**Crystals that contain arsenic: volume per atom and density of states near the Fermi level**

17 crystals that contain arsenic, volume per atom and density of states near the Fermi level. All values calculated with PBEsol in VASP. Whether each crystal can be synthesized is not established by these calculations, and some are known only on paper.

| crystal | volume per atom (Å³) | DOS within 0.2 eV of the Fermi level (states/eV per atom) |
|---|---|---|
| AgBi3As2Te2 (P-4m2) | 35.22 | 0.349 |
| RbAsTe2 (P4/mbm) | 33.92 | 0.695 |
| ZnSnAs2 (R3m) | 25.01 | 0.073 |
| In4As3N (P-43m) | 24.49 | 0.096 |
| AlIn2As2N (P3m1) | 21.89 | 0.119 |
| SrAg4SbAs (R3m) | 21.34 | 0.152 |
| Mg3Cu3As4 (P-43m) | 19.57 | 0.476 |
| AlGa3As3N (Pmm2) | 19.08 | 0.041 |
| Ga4As3 (R-3m) | 18.88 | 0.415 |
| CaPd2As2 (I4/mmm) | 18.58 | 0.363 |
| Ag3As (P6_3/mmc) | 18.15 | 0.227 |
| Mn3NiAs (P4/mmm) | 16.77 | 0.799 |
| NiAsS (Immm) | 16.52 | 0.352 |
| GdMn2AlAs (I4mm) | 16.44 | 0.680 |
| Ba2VAsN4 (P4mm) | 15.51 | 0.180 |
| Ru2AsP (Pmn2_1) | 14.02 | 0.584 |
| Al2Ga2AsN3 (Cm) | 13.46 | 0.086 |

Volume per atom ranges from 13.46 Å³ for Al2Ga2AsN3 to 35.22 Å³ for AgBi3As2Te2. For these crystals, volume per atom and density of states near the Fermi level are not related in any evident way. Although NiAsS and GdMn2AlAs are nearly equal in volume per atom, at 16.52 Å³ and 16.44 Å³, their density of states near the Fermi level differs clearly, at 0.352 states/eV per atom and 0.680 states/eV per atom.